Using VASP 6.6.1 and PBEsol, we calculated the mean nearest-neighbour distance and longitudinal speed of sound of 10 crystals that contain zinc, and the table that follows lists them for each crystal.

| crystal | mean nearest-neighbour distance (Å) | longitudinal speed of sound (km/s) |
|---|---|---|
| MgZnTe2O8 (P2) | 1.9289 | 6.28 |
| Mg5ZnSe6 (C2/m) | 2.6947 | 5.21 |
| ZnCdO2 (P-4m2) | 2.0362 | 4.99 |
| ZnCu2GeSe4 (I-42m) | 2.3889 | 4.38 |
| Zn4TeSe3 (Pmm2) | 2.4656 | 4.21 |
| ZnCdHgS3 (Imm2) | 2.4346 | 4.05 |
| ZnCdSe4 (P2_1/c) | 2.4825 | 3.94 |
| Y2ZnHg (Heusler) | 3.1209 | 3.79 |
| ZnPd2Bi (Heusler) | 2.8158 | 3.46 |
| ZnPb2Te2S (P-3m1) | 2.9057 | 3.17 |

The mean nearest-neighbour distance is largest for Y2ZnHg, at 3.1209 Å, and smallest for MgZnTe2O8, at 1.9289 Å. On the whole, the mean nearest-neighbour distance falls as the longitudinal speed of sound rises: where the longitudinal speed of sound is higher, the mean nearest-neighbour distance is usually smaller. You can see an exception in Mg5ZnSe6 and ZnCdHgS3: Mg5ZnSe6 has the higher longitudinal speed of sound of the two, 5.21 km/s compared with 4.05 km/s, and still its mean nearest-neighbour distance (2.6947 Å) is larger than that of ZnCdHgS3 (2.4346 Å).